## Table of maximum gap near the Fermi level, distance to the site's neighbours and change in volume per atom for point defects in crystals that contain carbon

I ran r2SCAN calculations in VASP for 8 point defects in crystals that contain carbon, and the table gives their maximum gap near the Fermi level, distance to the site's neighbours and change in volume per atom.

| crystal | crystal structure | defect | max. gap near the Fermi level (eV) | mean distance to neighbours (Å) | change in volume (%) |
|---|---|---|---|---|---|
| Al2CO | P-6m2 | P-doped, cell of 32 atoms | 0.7 | 2.32 | 9.733 |
| Si2PbC3 | P3m1 | 5.56% B | 0.7 | 1.99 | 0.753 |
| SnC | zinc blende | 6.25% N | 0.7 | 2.21 | 0.153 |
| SiC | P6_3mc | 3.12% P | 1.2 | 2.15 | 1.862 |
| Si3SnC4 | P-43m | N-doped, cell of 32 atoms | 1.7 | 2.00 | -0.484 |
| CaC2 | C2/c | 25% N | 1.9 | 1.22 | -6.023 |
| Al4C3 | R-3m | Ge-doped, cell of 28 atoms | 1.0 | 2.14 | 1.101 |
| Si4SnC5 | R3m | N-doped, cell of 40 atoms | 0.4 | 1.96 | -0.409 |

Of the crystals in the table, P-doped Al2CO has the largest change in volume per atom, at 9.733 %, and CaC2 with 25% N has the smallest change in volume per atom, at -6.023 %. Crystals with a larger change in volume per atom mostly have a larger distance to the site's neighbours as well. Ge-doped Al4C3 does not follow this: its change in volume per atom is larger than that of SnC with 6.25% N (1.101 % against 0.153 %), yet its distance to the site's neighbours is smaller (2.14 Å against 2.21 Å).